### Computed maximum atomic spin moment and change in volume per atom for a set of point defects in crystals that contain platinum

For 9 point defects in crystals that contain platinum, the maximum atomic spin moment and change in volume per atom are given in the following table. The values were obtained from calculations with PBEsol in the unnamed code.

```
crystal       crystal structure                                              defect  max. spin moment of an atom (μB)  change in volume (%)
NiPt3                Cu3Au type                                            4.17% Zn                              0.68                -0.475
Ni3Pt4                       Cm                                            8.33% Ag                              0.78                 1.550
PdPt2                    I4/mmm                          Ni-doped, cell of 27 atoms                              0.79                -0.921
Co2Cu4Pt                    R3m  6.25% Ag, −3.6% biaxial strain in the (0001) plane                              1.67                 1.014
CoPt                     P4/mmm                                              25% Ir                              1.76                -1.126
Fe5Co2Ni2Pt                P4mm                                              10% Au                              2.85                 2.369
Fe3Ni4Pd3Pt2               P2/m                          Co-doped, cell of 24 atoms                              3.07                -1.725
MnPt8                    I4/mmm                          Co-doped, cell of 27 atoms                              3.55                -0.901
MnPt3                Cu3Au type                          Pd-doped, cell of 32 atoms                              3.78                -0.108
```

The smallest change in volume per atom in this set, -1.725 %, belongs to Co-doped Fe3Ni4Pd3Pt2, and the largest change in volume per atom, 2.369 %, belongs to Fe5Co2Ni2Pt with 10% Au. No clear relation between change in volume per atom and maximum atomic spin moment can be seen in this table. When the mean change in volume per atom is taken separately, 0.752 % is obtained for the 3 crystals that contain cobalt and -0.430 % for the others.